**Calculated density and volume per atom of crystals that contain zirconium**

The table lists density and volume per atom for 8 crystals that contain zirconium, calculated with PBE in Quantum ESPRESSO 7.5. The atomic mass column needs no calculation. Each value derives from the formula.

| crystal | structure | density (g/cm³) | volume per atom (Å³) | mean atomic mass (u) |
|---|---|---|---|---|
| ZrHf | CsCl type | 9.9 | 22.545 | 134.9 |
| ZrHfPb2O6 | I4mm | 8.8 | 14.791 | 78.0 |
| ZrWSi2 | Pmmm | 8.5 | 16.221 | 82.8 |
| Y2ZrHf2Ti3 | Fmm2 | 7.0 | 22.908 | 96.2 |
| Zr3TiN4 | Pm-3m | 6.7 | 11.635 | 47.2 |
| ZrTiN2 | Pmmn | 6.4 | 10.920 | 41.8 |
| Zr2MnAl | Heusler | 6.2 | 17.840 | 66.1 |
| ZrGe3O8 | P-4m2 | 5.1 | 11.803 | 36.4 |

The highest density belongs to ZrHf (9.9 g/cm³), the lowest to ZrGe3O8 (5.1 g/cm³). Crystals with a higher mean atomic mass tend to have a higher density as well. Not every pair follows the rule. The mean atomic mass of Y2ZrHf2Ti3 is higher than that of ZrHfPb2O6, 96.2 u against 78.0 u, yet its density, 7.0 g/cm³, is lower than that of ZrHfPb2O6, 8.8 g/cm³. Y2ZrHf2Ti3 is less dense than ZrHfPb2O6 even with heavier atoms, because its atoms take up more room (22.908 Å³ against 14.791 Å³). Density divides mean atomic mass by volume per atom, and here the volume term wins. Splitting the table gives a mean density of 8.6 g/cm³ for the 3 crystals that contain hafnium and 6.6 g/cm³ for the rest.